I ran r2SCAN+D3(BJ) calculations in VASP 6.6.1 for 12 crystals that contain nitrogen and collected their mean nearest-neighbour distance and formation energy in the table below. Unlike the calculated columns, the mean atomic mass needs nothing beyond the formula.

\begin{tabular}{lrrrr}
\hline
crystal & structure & mean atomic mass (u) & mean nearest-neighbour distance (Å) & formation energy (eV/atom) \\
\hline
InB6N7 & Fmm2 & 20 & 1.4775 & -0.9771 \\
B6AsN5 & Amm2 & 17 & 1.4876 & -0.7190 \\
GaB3N4 & C2/m & 20 & 1.5074 & -0.8205 \\
InB2N3 & R32 & 30 & 1.5652 & -0.3029 \\
B7SbN8 & P-6m2 & 19 & 1.6020 & 0.2839 \\
InB3P2N2 & P2\_1/m & 30 & 1.7217 & -0.0699 \\
GaB5P3N3 & P3m1 & 22 & 1.7382 & -0.3218 \\
AlGa2B3N6 & P3m1 & 24 & 1.7567 & -0.3850 \\
CdSiN2 & P-6m2 & 42 & 1.9463 & 0.9816 \\
AlBSbN & P-6m2 & 43 & 1.9944 & 0.3004 \\
AlGa2AsN2 & P3m1 & 45 & 2.0012 & -0.5639 \\
MoN & C2/m & 55 & 2.0770 & -0.3186 \\
\hline
\end{tabular}

- I find the largest mean nearest-neighbour distance for MoN, 2.0770 Å, and the smallest mean nearest-neighbour distance for InB6N7, 1.4775 Å.
- In general, a larger mean nearest-neighbour distance goes with a higher mean atomic mass in this set, with some exceptions.
- I find that GaB5P3N3 and InB2N3 break the tendency. GaB5P3N3 has the larger mean nearest-neighbour distance (1.7382 Å to 1.5652 Å), while its mean atomic mass, 22 u, is lower than that of InB2N3, 30 u.